## Mean nearest-neighbour distance and density of crystals that contain bismuth

For 12 crystals that contain bismuth, we calculated the mean nearest-neighbour distance and density with MACE-MPA-0, using MACE 0.3.16. The results are collected in the table below. Unlike the other columns, the mean atomic mass is fixed by the formula and was not calculated.

| crystal | mean atomic mass (u) | mean nearest-neighbour distance (Å) | density (g/cm³) |
|---|---|---|---|
| BiAsO4 (I-4) | 57.98 | 1.81 | 4.114 |
| Sc2AlBiO6 (R32) | 42.19 | 1.97 | 5.526 |
| NbAg2BiO6 (R3) | 61.36 | 2.11 | 7.097 |
| SnPbBi2O6 (Pmm2) | 83.99 | 2.16 | 7.903 |
| Ba2NbBiO6 (Pmm2) | 67.25 | 2.16 | 6.126 |
| Ca2LiBiO4 (P4/mmm) | 45.01 | 2.23 | 4.972 |
| RbBiO2 (C2/c) | 81.61 | 2.31 | 5.820 |
| SrBiIO2 (Cmcm) | 91.10 | 2.58 | 6.255 |
| Zr4Bi4C (I4/mmm) | 134.76 | 2.73 | 6.893 |
| Ba2Ca2BiSbS (I4mm) | 102.52 | 3.04 | 4.651 |
| LuBi (rock salt) | 191.97 | 3.10 | 10.661 |
| LaPb2Bi (P4/mmm) | 190.57 | 3.46 | 10.175 |

Among these crystals, LaPb2Bi has the largest mean nearest-neighbour distance, 3.46 Å, and BiAsO4 the smallest, 1.81 Å. Crystals with a higher mean atomic mass tend to have a larger mean nearest-neighbour distance as well, although the trend is not strict. NbAg2BiO6 runs against this trend. Its mean atomic mass is higher than that of Ca2LiBiO4 (61.36 u against 45.01 u), yet its mean nearest-neighbour distance is smaller (2.11 Å against 2.23 Å). Whether each of these crystals can actually be made is not shown by such calculations. Some of them are known only on paper.